# Minimum direct gaps of crystals that contain oxygen

The minimum direct gaps given here for 11 crystals that contain oxygen were obtained by calculation, using HISS as implemented in the unnamed code. All crystal structures in this set come from an earlier relaxation with r2SCAN. The mean atomic mass needs no calculation. It is given by the formula of each crystal.

```
crystal   structure  minimum direct gap (eV)  mean atomic mass (u)
Al2O3          R-3c                      9.4                  20.4
ZrHf3O8        Amm2                      7.1                  62.9
KIO3           P6_3                      6.6                  42.8
NaIO3          P6_3                      6.3                  39.6
LaAlO3         R-3c                      6.2                  42.8
LiIO3          P6_3                      6.0                  36.4
ScZnGaO4        R3m                      5.1                  34.9
BaTiO3          R3m                      5.0                  46.6
BaTiO3         Amm2                      4.9                  46.6
TiO2       I4_1/amd                      4.8                  26.6
MgCd2O3        P3m1                      1.8                  49.5
```

In this table, the mean atomic mass and the minimum direct gap show no clear relation to each other. Consider LiIO3 6.0 eV, NaIO3 6.3 eV, KIO3 6.6 eV. Here a single element moves down its group, and the minimum direct gap goes up with every step. The minimum direct gap ranges from 1.8 eV for MgCd2O3 to 9.4 eV for Al2O3.